SevenNet calculations with SevenNet-0 gave the distance to the site's neighbours and change in volume per atom of the 9 point defects in crystals that contain zinc set out in the table.

| crystal | crystal structure | defect | mean distance to neighbours (Å) | change in volume (%) |
|---|---|---|---|---|
| Zn6Te5Se | P31m | 16.7% In | 2.836 | 4.519 |
| HgZnTe2 | P3m1 | Cl-doped, cell of 36 atoms | 3.113 | 1.181 |
| Zn2SnO4 | spinel | 6.25% N | 2.061 | 0.015 |
| MgZnO2 | Cm | 12.5% Ni | 2.002 | -0.266 |
| ZnPt5P | P4/mmm | Se-doped, cell of 28 atoms | 2.581 | 1.658 |
| ZnO | wurtzite | F-doped, cell of 36 atoms | 2.213 | 1.478 |
| ZrZnF6 | Fm-3m | 16.7% O | 2.031 | 1.004 |
| TiZn2Pd | P4/mmm | 12.5% In | 2.953 | 3.636 |
| Zn6TeSeS4 | P3m1 | 16.7% Al | 2.410 | 1.637 |

For change in volume per atom, the extremes are Zn6Te5Se with 16.7% In at 4.519 % and MgZnO2 with 12.5% Ni at -0.266 %, the former being the largest and the latter the smallest in the set. On the whole, crystals with a larger change in volume per atom also have a larger distance to the site's neighbours. The tendency is not without exceptions. It does not hold for Se-doped ZnPt5P against Cl-doped HgZnTe2: change in volume per atom 1.658 % against 1.181 %, but distance to the site's neighbours 2.581 Å against 3.113 Å, so the distance to the site's neighbours of Se-doped ZnPt5P is smaller. Taking only the 3 crystals that contain oxygen gives a mean change in volume per atom of 0.409 %. The rest of the table gives 2.272 %.